Table of maximum gap near the Fermi level and maximum atomic spin moment, point defects in crystals that contain gallium

For 10 point defects in crystals that contain gallium, maximum gap near the Fermi level and maximum atomic spin moment were calculated with r2SCAN, using VASP. The results are tabulated below. Before this step, each structure was relaxed with PBE.

```
crystal,crystal structure,defect,max. gap near the Fermi level (eV),max. spin moment of an atom (μB)
Li2AlGaO4,C222_1,"Sn-doped, cell of 32 atoms",2.950,0.222
AlGa2N3,P3m1,"Hg-doped, cell of 24 atoms",1.221,0.232
GaAgSe2,I-42d,"As-doped, cell of 32 atoms",0.315,0.232
GaInS3,Cm,"Pb-doped, cell of 30 atoms",0.377,0.236
Sr2TaGaO6,I4/m,"Cl-doped, cell of 40 atoms",4.391,0.320
Al2Ga3InN6,P3m1,"N interstitial, cell of 37 atoms",0.760,0.460
Al5GaN6,R3,"Al vacancy (site 3 of 3), cell of 47 atoms",2.790,0.473
Al3GaO6,Cm,"Al vacancy (site 2 of 3), cell of 29 atoms",3.845,0.529
Be2Al3GaO8,Pm,"Al vacancy (site 1 of 3), cell of 41 atoms",2.548,0.838
AlGaSbAs,Pmm2,12.5% Fe,0.212,3.509
```

Cl-doped Sr2TaGaO6 has the largest maximum gap near the Fermi level, 4.391 eV. AlGaSbAs with 12.5% Fe has the smallest, 0.212 eV. No clear link between maximum atomic spin moment and maximum gap near the Fermi level appears in these data. Averaged over the 4 crystals that contain oxygen, maximum gap near the Fermi level is 3.433 eV. Over the remaining crystals it is 0.946 eV.